Exercise: comparing formation energy, mean nearest-neighbour distance, density and net spin moment per atom across crystals that contain chromium

We start from a table of 11 crystals that contain chromium. For each one it gives the formation energy, mean nearest-neighbour distance, density and net spin moment per atom, as calculated with PBEsol in VASP.

| crystal | structure | formation energy (eV/atom) | mean nearest-neighbour distance (Å) | density (g/cm³) | net moment per atom (μB) |
|---|---|---|---|---|---|
| ScCrH2 | Pmmm | -0.147 | 1.8130 | 4.102 | 0.53 |
| Cr2HgS4 | spinel | -0.585 | 2.3997 | 5.470 | 0.85 |
| MnCrNi2As2 | Pm | -0.169 | 2.3500 | 8.072 | 0.77 |
| HfTiCr2N2 | Pm | -0.945 | 1.9993 | 8.833 | 0.16 |
| Nb2Cr2C3 | I4/mmm | -0.114 | 2.0445 | 7.188 | 0.15 |
| LiCrPO4 | I-4 | -2.058 | 1.6840 | 3.103 | 0.57 |
| NbCrSi3C5 | P3m1 | 0.047 | 1.9061 | 4.338 | 0.14 |
| NbCrO4 | I-4m2 | -2.408 | 1.9741 | 4.894 | 0.49 |
| PrCrSe3 | cubic perovskite | -0.847 | 2.5988 | 6.454 | 0.00 |
| CrNiO4 | Cmcm | -1.476 | 1.7026 | 4.365 | 0.33 |
| Ti7CrN8 | P-3m1 | -1.575 | 2.1071 | 5.484 | 0.11 |

The largest mean nearest-neighbour distance in the table is that of PrCrSe3, at 2.5988 Å. At the other end stands LiCrPO4, with 1.6840 Å. As a rule, the density and the mean nearest-neighbour distance rise together here, although the rule need not hold for every pair.

A case that runs against it is HfTiCr2N2, whose density of 8.833 g/cm³ exceeds the 5.470 g/cm³ of Cr2HgS4, while its mean nearest-neighbour distance of 1.9993 Å is smaller than the value for Cr2HgS4, 2.3997 Å. We see the same departure from the trend for MnCrNi2As2 and PrCrSe3. Although MnCrNi2As2 has a higher density than PrCrSe3 (8.072 g/cm³ versus 6.454 g/cm³), its mean nearest-neighbour distance (2.3500 Å) is smaller than that of PrCrSe3 (2.5988 Å).